### Calculated density and volume per atom of crystals that contain tellurium

Calculations with PET-MAD-S 1.6 in UPET 0.3.1 give the density and volume per atom of the 9 crystals that contain tellurium listed here. The column for mean atomic mass is derived from the formula rather than from the calculations.

| crystal | mean atomic mass (u) | density (g/cm³) | volume per atom (Å³) |
|---|---|---|---|
| Mg2Hg3Te5 (I-4m2) | 128.84 | 6.2 | 34.8 |
| GeSnSb4Te8 (Cm) | 121.37 | 5.9 | 34.2 |
| GaIn3Te4 (I-42m) | 115.57 | 6.0 | 32.0 |
| Pb3TeSe2 (P2_1/m) | 151.19 | 8.0 | 31.4 |
| Sn4Pb2Te3Se3 (P2/m) | 125.75 | 6.8 | 30.8 |
| Ge3SnTe4 (Pmmm) | 105.88 | 6.3 | 28.1 |
| Sc2Ge2Te3Se2 (Cm) | 86.21 | 5.3 | 27.2 |
| Cd6TeS5 (Cm) | 80.20 | 5.0 | 26.8 |
| Mg5Te3Se2 (C2/m) | 66.23 | 4.6 | 24.0 |

Crystals with a higher mean atomic mass tend to have a larger volume per atom as well. Pb3TeSe2 and GeSnSb4Te8 go against this tendency. The mean atomic mass of Pb3TeSe2 is higher (151.19 u against 121.37 u), while its volume per atom is smaller: 31.4 Å³ against 34.2 Å³. Of the crystals in the table, Mg2Hg3Te5 has the largest volume per atom at 34.8 Å³, and Mg5Te3Se2 has the smallest, at 24.0 Å³.

Whether every one of these crystals can actually be made is not something these calculations reveal. Some are known only on paper.